Calculations with WC in GPAW 26.7.0 have given us the distance to the site's neighbours and change in volume per atom of 12 point defects in crystals that contain silicon, which are set out in the table below.

```
crystal	crystal structure	defect	mean distance to neighbours (Å)	change in volume (%)
CaLi2SiO4	I-42m	Ge-doped, cell of 32 atoms	1.7757	1.6
SiGe	zinc blende	B-doped, cell of 32 atoms	2.1226	-2.7
ZrBeSi	P6_3/mmc	Al-doped, cell of 24 atoms	2.2096	1.1
Co2NiSi6	P-3m1	16.7% As	2.3755	4.4
ZrSiC2	R3m	As-doped, cell of 28 atoms	2.4586	3.7
CoSi	P2_13	25% Be	2.4924	-3.1
RuSi	CsCl type	12.5% Pd	2.5664	1.5
PtSi	Pnma	25% Al	2.6262	0.5
V3Si	Pm-3n	16.7% Cr	2.6883	-2.3
TiNiSi2	P4/mmm	25% Pd	2.6969	3.1
BaSi2	CdI2 type	16.7% Ta	2.7363	-3.0
TiTaSi2Ge2	C2	25% In	2.8375	5.2
```

No consistent trend links the distance to the site's neighbours to the change in volume per atom across these crystals. Of all the entries, TiTaSi2Ge2 with 25% In shows the largest change in volume per atom, namely 5.2 %, and CoSi with 25% Be the smallest, namely -3.1 %.